**Calculated density and transverse speed of sound for crystals of space group Cm**

The table below gives the density and transverse speed of sound of 15 crystals of space group Cm, calculated with PET-OMAD-S+D3(BJ) in UPET 0.3.1.

```
crystal,density (g/cm³),transverse speed of sound (km/s)
ScGa2In3As6,5.33,1.9
GaInBN3,6.44,3.1
Ga4In2AsP5,4.73,2.8
Al5InP6,2.92,3.7
ScGa2In3P6,4.31,2.4
Al4SbAsP2,3.40,3.1
Al3Ga2InAs3P3,4.17,3.0
YSc3InN5,5.77,4.7
Al5GaSb2P4,3.56,3.1
AlGa3InN5,6.83,3.8
Zn6Se5S,5.36,2.3
ScAl4InN6,4.22,4.4
Cd6SeS5,5.15,1.7
Ga5SbAs4,5.56,2.5
Y2ScAlN4,5.31,4.7
```

If you look for a link between density and transverse speed of sound in these data, you will not find a clear one.